Table of crystals that contain niobium with volume per atom and density

The volume per atom and density of 12 crystals that contain niobium are given below. Each value is a calculated result. The calculations used PBE in VASP.

| crystal | structure | volume per atom (Å³) | density (g/cm³) |
|---|---|---|---|
| NbW | I4_1/amd | 16.9 | 13.573 |
| Nb6PdPt | P4/mmm | 17.3 | 10.301 |
| Sr2NbGaO6 | Fm-3m | 12.7 | 5.686 |
| Sr4ScNbS8 | C2/m | 25.5 | 3.461 |
| Ti2TaNbRu4 | P4/mmm | 15.3 | 10.525 |
| Ta2NbCN2 | Imm2 | 11.8 | 11.610 |
| SrCaNb2O6 | P4mm | 13.3 | 5.114 |
| NbV2B3 | P-3m1 | 10.7 | 5.899 |
| Ti2NbVSi8 | C222 | 13.9 | 4.606 |
| NbNi2Ge | Pmmn | 13.6 | 8.630 |
| HfTi2NbN4 | P2/m | 10.4 | 8.413 |
| NbFe6Ge6 | P6/mmm | 13.6 | 8.114 |

There is no clear trend of the density with the volume per atom in this table. The density follows from two numbers. One is the mean atomic mass in u. The other is the volume per atom in Å³. Their ratio times 1.6605 is the density in g/cm³. Consider the 3 crystals that contain strontium. On average their density is 4.754 g/cm³. The other crystals average 9.075 g/cm³. NbW has the highest density in the table, at 13.573 g/cm³. Sr4ScNbS8 has the lowest, at 3.461 g/cm³.